A look at films that contain oxygen through their band gap, mean nearest-neighbour distance and surface energy

What follows is a table of 10 films that contain oxygen. For each, the band gap, mean nearest-neighbour distance and surface energy come from calculations with PBE, carried out in CP2K.

\begin{tabular}{lrrrrr}
\hline
crystal & crystal structure & film & band gap (eV) & mean nearest-neighbour distance (Å) & surface energy (J/m²) \\
\hline
Ba2PbO4(001) & I4/mmm & 13.4 Å & 1.231 & 2.36 & 0.5 \\
ZnO(001) & rock salt & 12.8 Å & 0.622 & 2.16 & 0.6 \\
Ag4WO4(001) & I4/mmm & 9.7 Å & 1.411 & 2.12 & 0.1 \\
HfWO4(010) & Cmmm & 3.5 Å & 0.000 & 1.99 & 1.1 \\
NbWO4(010) & Cmmm & 7.0 Å & 0.000 & 1.96 & 1.0 \\
TiIr2WO8(001) & Immm & 9.8 Å & 0.000 & 1.95 & 0.8 \\
ScGaO3(100) & C2/m & 12.7 Å & 3.387 & 1.91 & 0.5 \\
RhO2(001) & rutile & 4.7 Å & 0.000 & 1.91 & 2.1 \\
RuO2(001) & rutile & 7.7 Å & 0.000 & 1.90 & 1.7 \\
TiO2(100) & rutile & 13.9 Å & 2.173 & 1.87 & 0.6 \\
\hline
\end{tabular}

As a rule of thumb, the surface energy runs against the band gap here. A crystal whose band gap is larger mostly has a surface energy that is lower. The tendency does not hold everywhere. Compared with Ba2PbO4(001), TiO2(100) has a larger band gap (2.173 eV against 1.231 eV) but a higher surface energy (0.6 J/m² against 0.5 J/m²).